Using the unnamed code with PBE, the substitution energy, density of states near the Fermi level and change in volume per atom were calculated for each of 12 point defects in crystals that contain tantalum, and the table records the results.

| crystal | crystal structure | defect | substitution energy (eV) | DOS within 0.4 eV of the Fermi level (states/eV per atom) | change in volume (%) |
|---|---|---|---|---|---|
| HfTa2C3 | Immm | Nb-doped, cell of 30 atoms | 0.1 | 0.28 | 0.07 |
| TaNb2P3 | P-6m2 | Hf-doped, cell of 24 atoms | 0.0 | 0.34 | 1.06 |
| Ti3Ta3Si2C4 | P3m1 | V-doped, cell of 48 atoms | 0.6 | 0.37 | -0.76 |
| TaMoN2 | P-3m1 | Sn-doped, cell of 32 atoms | 4.3 | 0.41 | 2.35 |
| TaW3Si8 | I4/mmm | Bi-doped, cell of 24 atoms | 3.8 | 0.23 | 4.11 |
| TaNbAsP | Imm2 | Sb-doped, cell of 36 atoms | 1.6 | 0.24 | 1.21 |
| TaNbC2 | P-6m2 | W-doped, cell of 32 atoms | 1.2 | 0.41 | -0.53 |
| TaNb3AsP3 | Cm | Ge-doped, cell of 24 atoms | 1.8 | 0.31 | 0.98 |
| TaNi3 | Pmmn | Ti-doped, cell of 32 atoms | -0.3 | 0.65 | -0.51 |
| TaWN2 | Pmm2 | Bi-doped, cell of 24 atoms | 6.0 | 0.35 | 4.14 |
| TaW2Mo2N5 | P3m1 | C-doped, cell of 40 atoms | -0.5 | 0.46 | 0.04 |
| TaCo2Ir | P4/mmm | Pd-doped, cell of 32 atoms | 0.5 | 0.88 | 0.06 |

The largest change in volume per atom in the table belonged to Bi-doped TaWN2, at 4.14 %, while V-doped Ti3Ta3Si2C4 had the smallest change in volume per atom, at -0.76 %. When the crystals were compared by change in volume per atom and by substitution energy, a larger change in volume per atom was mostly matched by a higher substitution energy. This did not hold for Hf-doped TaNb2P3 and W-doped TaNbC2. Although the change in volume per atom was larger for Hf-doped TaNb2P3 (1.06 %) than for W-doped TaNbC2 (-0.53 %), the substitution energy of Hf-doped TaNb2P3 (0.0 eV) was lower than that of W-doped TaNbC2 (1.2 eV). The defects carried no charge. Their energies assumed that atoms were exchanged with the pure elements.